**Calculated values of ionisation energy and electron affinity for films that contain nitrogen**

Calculations with BLYP, carried out in SIESTA 5.4.2, gave the ionisation energy and electron affinity of 6 films that contain nitrogen shown in the table.

\begin{tabular}{lrrrr}
\hline
crystal & crystal structure & film & ionisation energy (eV) & electron affinity (eV) \\
\hline
Al2PN(11-20) & P3m1 & 10.5 Å & 4.7 & 3.7 \\
Li3AgHN(001) & – & 10 Å, Ag at the surface & 4.4 & 3.2 \\
Li3CuHN(001) & – & 10 Å, Cu at the surface & 4.2 & 3.4 \\
GaN(110) & zinc blende & 9.6 Å & 5.5 & 4.2 \\
Li4HN(001) & – & 10 Å, Li at the surface & 1.8 & 0.4 \\
NaLi3HN(001) & – & 10 Å, Na at the surface & 0.9 & 0.8 \\
\hline
\end{tabular}

Among these crystals, the electron affinity reached its maximum of 4.2 eV for GaN(110) and its minimum of 0.4 eV for Li4HN(001). On the whole, the electron affinity and the ionisation energy rose together: crystals whose electron affinity was larger mostly also had a higher ionisation energy. Compared with Li3AgHN(001), Li3CuHN(001) had a larger electron affinity (3.4 eV against 3.2 eV) but a lower ionisation energy (4.2 eV against 4.4 eV), contrary to the trend.